Electron affinity and minimum direct gap for a set of films with (11-20) faces

We start with a table of 12 films with (11-20) faces. Its columns show the electron affinity and minimum direct gap, each calculated with GPAW at the HSE06@PBE level. The crystal structures used here had already been relaxed with PBE, which is a different method.

| crystal | crystal structure | film | electron affinity (eV) | minimum direct gap (eV) |
|---|---|---|---|---|
| ZnS(11-20) | wurtzite | 3.8 Å | 2.956 | 4.2 |
| Mg2PBr(11-20) | R3m | 4.2 Å | 3.285 | 2.9 |
| ZnBeSe2(11-20) | P3m1 | 3.9 Å | 2.675 | 4.3 |
| GaAl3N4(11-20) | P3m1 | 6.3 Å | 3.039 | 3.7 |
| Cd2TeSe(11-20) | R3m | 6.8 Å | 3.871 | 2.1 |
| ZnCdTe2(11-20) | P3m1 | 9.0 Å | 3.464 | 2.4 |
| MgZnO2(11-20) | P3m1 | 8.2 Å | 3.441 | 3.8 |
| MgZnSeS(11-20) | P3m1 | 10.1 Å | 3.293 | 3.4 |
| CdTe(11-20) | wurtzite | 14.0 Å | 3.865 | 1.9 |
| Y2Al2SO5(11-20) | – | 11 Å, S at the surface | 3.665 | 4.6 |
| LiTaO3(11-20) | R-3 | 7.9 Å | 2.237 | 6.0 |
| AlH3(11-20) | R-3c | 11.2 Å | 4.509 | 3.2 |

- The largest electron affinity in this table is that of AlH3(11-20), 4.509 eV, while the smallest is that of LiTaO3(11-20), 2.237 eV.
- The minimum direct gap and the electron affinity tend to move in opposite directions in this table, although not without exception.
- Not every pair follows this. The electron affinity of Y2Al2SO5(11-20) (3.665 eV) is larger than that of Mg2PBr(11-20) (3.285 eV), even though Y2Al2SO5(11-20) has a larger minimum direct gap, 4.6 eV against 2.9 eV.